# Crystals that contain oxygen: band gap, density, volume per atom and formation energy

We list 7 crystals that contain oxygen in the table below. Each row shows the band gap, density, volume per atom and formation energy of one crystal. These values were computed with r2SCAN+rVV10 in VASP 6.6.1.

| crystal | structure | band gap (eV) | density (g/cm³) | volume per atom (Å³) | formation energy (eV/atom) |
|---|---|---|---|---|---|
| Sn5PbO8 | P-1 | 1.47 | 6.6 | 16.72 | −1.4849 |
| TeO2 | Aea2 | 0.00 | 6.3 | 14.02 | −0.8560 |
| FeO | rock salt | 0.00 | 6.2 | 9.63 | −1.3140 |
| SnO | Pmn2_1 | 1.63 | 5.9 | 18.88 | −1.3587 |
| BaSrZr2O6 | P4/mmm | 3.79 | 5.8 | 14.48 | −3.6868 |
| CdMoTeO6 | P-42_1m | 3.45 | 5.8 | 13.84 | −1.7286 |
| ZrGeO3 | I4/m | 2.11 | 4.6 | 15.35 | −2.5539 |

Among these crystals, the formation energy is highest for TeO2 (−0.8560 eV/atom). It is lowest for BaSrZr2O6 (−3.6868 eV/atom). The table shows a tendency. The band gap mostly falls as the formation energy grows. SnO and Sn5PbO8 go against this tendency. The formation energy of SnO is higher, at −1.3587 eV/atom against −1.4849 eV/atom. Yet its band gap is larger, at 1.63 eV against 1.47 eV.